## Point defects in crystals that contain molybdenum: calculated substitution energy, distance to the site's neighbours, maximum gap near the Fermi level and change in volume per atom

I ran rVV10 calculations in the unnamed code for 8 point defects in crystals that contain molybdenum, and the table below gives the substitution energy, distance to the site's neighbours, maximum gap near the Fermi level and change in volume per atom that came out of them.

```
crystal     crystal structure                      defect  substitution energy (eV)  mean distance to neighbours (Å)  max. gap near the Fermi level (eV)  change in volume (%)
WMo3S8                  P-6m2  Bi-doped, cell of 36 atoms                       3.0                             2.95                                 0.3                  2.29
WMo3Te4Se4               P3m1  Bi-doped, cell of 36 atoms                       1.3                             2.92                                 0.4                 -0.10
MoS2                      R3m   I-doped, cell of 48 atoms                       2.1                             2.82                                 0.7                  2.31
W3MoTeSe7                  Cm  Ta-doped, cell of 24 atoms                      -0.6                             2.66                                 0.8                  0.67
WMoTe4                  P-6m2  Se-doped, cell of 24 atoms                      -0.6                             2.59                                 0.7                 -1.12
MoSeS                   P-6m2  Cl-doped, cell of 24 atoms                       0.3                             2.53                                 0.6                 -1.18
W3MoSe8                 P-6m2   P-doped, cell of 48 atoms                       1.0                             2.43                                 0.5                 -0.47
WMo2Te4Se2               P3m1   S-doped, cell of 63 atoms                      -1.2                             2.43                                 0.6                 -0.61
```

The change in volume per atom and the distance to the site's neighbours broadly go together here, so that a larger change in volume per atom usually comes with a larger distance to the site's neighbours. An example that does not follow the pattern is P-doped W3MoSe8, whose change in volume per atom of -0.47 % exceeds the -1.12 % of Se-doped WMoTe4, while the distance to the site's neighbours of P-doped W3MoSe8 (2.43 Å) is smaller than that of Se-doped WMoTe4 (2.59 Å). I-doped MoS2 comes out with the largest change in volume per atom in the table (2.31 %), and Cl-doped MoSeS with the smallest change in volume per atom (-1.18 %). All defects here are neutral, with energies given for atoms exchanged with the pure elements.